## Calculated surface energy and work function for films with (010) faces

We calculated the surface energy and work function of 10 films with (010) faces with PBEsol. The runs were done in GPAW. The table below collects the results.

| crystal | crystal structure | film | surface energy (J/m²) | work function (eV) |
|---|---|---|---|---|
| FeB4(010) | Pnnm | 10.5 Å | 3.827 | 5.8 |
| TiIrSi(010) | Pnma | 7.7 Å | 2.812 | 4.7 |
| Zr3Ru2WSi3(010) | Amm2 | 5.9 Å | 2.746 | 4.0 |
| NbWSi2Ge2(010) | Cm | 8.2 Å | 2.490 | 4.7 |
| Ni2SiGe(010) | Pmc2_1 | 16.9 Å | 2.249 | 4.5 |
| Ir2Se3(010) | Pbcn | 6.3 Å | 1.182 | 5.1 |
| Ag2PdSn(010) | P2_1/m | 9.4 Å | 0.944 | 4.6 |
| Ca2ZnAg(010) | Amm2 | 6.1 Å | 0.749 | 3.3 |
| Ca2Cu(010) | Pnma | 6.2 Å | 0.704 | 3.0 |
| CsRb(010) | P2_1/m | 16.8 Å | 0.077 | 2.2 |

The work function spans from 2.2 eV for CsRb(010) to 5.8 eV for FeB4(010). We observe a positive trend between the surface energy and the work function. Exceptions may occur. Zr3Ru2WSi3(010) and Ir2Se3(010) form an exception. Zr3Ru2WSi3(010) leads in surface energy, with 2.746 J/m² against 1.182 J/m². Its work function is smaller nonetheless, with 4.0 eV against 5.1 eV.